We calculated the distance to the site's neighbours, density of states near the Fermi level and change in volume per atom of 10 point defects in crystals that contain tin. The method was r2SCAN, and the program was the unnamed code.

```json
[
  {"crystal": "Na3Sn", "crystal structure": "I4/mmm", "defect": "Bi-doped, cell of 32 atoms", "mean distance to neighbours (Å)": 3.392, "DOS within 0.4 eV of the Fermi level (states/eV per atom)": 0.4, "change in volume (%)": 0.24},
  {"crystal": "HfSn2", "crystal structure": "P6_222", "defect": "11.1% Ti", "mean distance to neighbours (Å)": 3.071, "DOS within 0.4 eV of the Fermi level (states/eV per atom)": 0.4, "change in volume (%)": -0.78},
  {"crystal": "Au5Sn", "crystal structure": "R32", "defect": "Sc-doped, cell of 24 atoms", "mean distance to neighbours (Å)": 2.910, "DOS within 0.4 eV of the Fermi level (states/eV per atom)": 0.3, "change in volume (%)": -0.70},
  {"crystal": "Cu3Ag3Sn2", "crystal structure": "Pmm2", "defect": "16.7% Cd, −0.75% biaxial strain in the (100) plane", "mean distance to neighbours (Å)": 2.902, "DOS within 0.4 eV of the Fermi level (states/eV per atom)": 0.2, "change in volume (%)": 1.30},
  {"crystal": "Pd5SnP", "crystal structure": "P4/mmm", "defect": "Sb-doped, cell of 28 atoms", "mean distance to neighbours (Å)": 2.856, "DOS within 0.4 eV of the Fermi level (states/eV per atom)": 0.4, "change in volume (%)": 0.29},
  {"crystal": "AuSn", "crystal structure": "NiAs type", "defect": "6.25% Si", "mean distance to neighbours (Å)": 2.681, "DOS within 0.4 eV of the Fermi level (states/eV per atom)": 0.3, "change in volume (%)": -1.40},
  {"crystal": "Ge2Sn2C", "crystal structure": "Cm", "defect": "8.33% In", "mean distance to neighbours (Å)": 2.307, "DOS within 0.4 eV of the Fermi level (states/eV per atom)": 0.1, "change in volume (%)": -0.43},
  {"crystal": "Si3Ge2SnC2", "crystal structure": "P3m1", "defect": "Al-doped, cell of 32 atoms", "mean distance to neighbours (Å)": 2.286, "DOS within 0.4 eV of the Fermi level (states/eV per atom)": 0.1, "change in volume (%)": 0.12},
  {"crystal": "GeSn3C2", "crystal structure": "P3m1", "defect": "12.5% N", "mean distance to neighbours (Å)": 2.273, "DOS within 0.4 eV of the Fermi level (states/eV per atom)": 0.2, "change in volume (%)": 0.41},
  {"crystal": "Si3Ge3Sn2C2", "crystal structure": "Cm", "defect": "Ga-doped, cell of 30 atoms", "mean distance to neighbours (Å)": 2.083, "DOS within 0.4 eV of the Fermi level (states/eV per atom)": 0.1, "change in volume (%)": -1.97}
]
```

- Of all crystals listed, Bi-doped Na3Sn has the largest distance to the site's neighbours (3.392 Å). Ga-doped Si3Ge3Sn2C2 has the smallest distance to the site's neighbours (2.083 Å).
- Crystals with a larger distance to the site's neighbours tend to have a higher density of states near the Fermi level. The trend is not strict.
- Compare Sc-doped Au5Sn with Sb-doped Pd5SnP. The distance to the site's neighbours is 2.910 Å for Sc-doped Au5Sn and 2.856 Å for Sb-doped Pd5SnP. The density of states near the Fermi level, however, is 0.3 states/eV per atom for Sc-doped Au5Sn and 0.4 states/eV per atom for Sb-doped Pd5SnP, so that of Sc-doped Au5Sn is lower.
- Another exception is found for Cu3Ag3Sn2 with 16.7% Cd and AuSn with 6.25% Si. The distance to the site's neighbours of Cu3Ag3Sn2 with 16.7% Cd is larger, at 2.902 Å compared with 2.681 Å for AuSn with 6.25% Si. Yet the density of states near the Fermi level of Cu3Ag3Sn2 with 16.7% Cd is lower, at 0.2 states/eV per atom compared with 0.3 states/eV per atom.
- 4 crystals in the table contain germanium. Their mean distance to the site's neighbours is 2.237 Å. The remaining crystals average 2.969 Å.